This table lists shear modulus, Debye temperature and volume per atom for 15 crystals that contain cobalt. All values were calculated with rigid-ion Morse in LAMMPS 22 Jul 2025.

```
crystal        structure  shear modulus (GPa)  elastic Debye temperature (K)  volume per atom (Å³)
ZnCoO2              P3m1                36.14                         378.23                 11.79
Zn5CoO6             P3m1                37.85                         381.43                 11.68
MgCo5O6               Cm                33.05                         385.32                 11.99
MgCo2O3             P3m1                32.24                         396.51                 12.01
Mg3Co5O8            P3m1                32.07                         401.33                 12.01
Mg3CoO4               Pm                29.91                         436.63                 12.04
Mg5CoO6             P3m1                29.37                         446.11                 12.05
CaCr4CoO8          F-43m                45.65                         474.27                 11.42
Ca6Ti2CoNiO12        R32                57.95                         548.67                 12.15
CoSnO3               R3c                95.63                         560.03                 11.24
CrFe3Co2O8          R-3m                72.32                         563.63                 10.36
ZnCr4CoO8          F-43m                76.66                         584.50                 10.48
Li2CoGeO4           P2/m                68.96                         602.08                  8.95
Co2Ni3O5            R-3m               106.67                         628.62                  9.33
MgTi2CoO6             R3                75.45                         633.19                 10.58
```

The shear modulus ranges from 29.37 GPa for Mg5CoO6 to 106.67 GPa for Co2Ni3O5. The volumes per atom mostly run against the shear moduli. A crystal with a higher shear modulus usually has a smaller volume per atom. Ca6Ti2CoNiO12 and MgCo5O6 are one exception to this. The shear modulus of Ca6Ti2CoNiO12 is higher (57.95 GPa against 33.05 GPa). Its volume per atom is larger (12.15 Å³ against 11.99 Å³). The 6 crystals that contain magnesium have a mean shear modulus of 38.68 GPa. The others have a mean of 66.43 GPa.